This memo covers 9 crystals with the hcp structure. For each one the table gives the density of states near the Fermi level, Fermi velocity and lattice parameter a, calculated with LAK in VASP.

```
crystal	DOS within 0.2 eV of the Fermi level (states/eV per atom)	mean Fermi velocity (×10⁵ m/s)	a (Å)
Al	0.4	15.166	2.8185
Au	0.3	14.687	2.9868
Zn	0.2	13.144	2.6835
Cu	0.3	10.393	2.5873
Os	0.6	8.145	2.7575
Re	0.8	5.659	2.7732
Mo	1.0	5.594	2.7633
W	0.8	5.590	2.7611
Tc	1.0	5.167	2.7685
```

There is no consistent pattern linking density of states near the Fermi level to lattice parameter a among these entries. I find the largest lattice parameter a for Au, 2.9868 Å, and the smallest lattice parameter a for Cu, 2.5873 Å.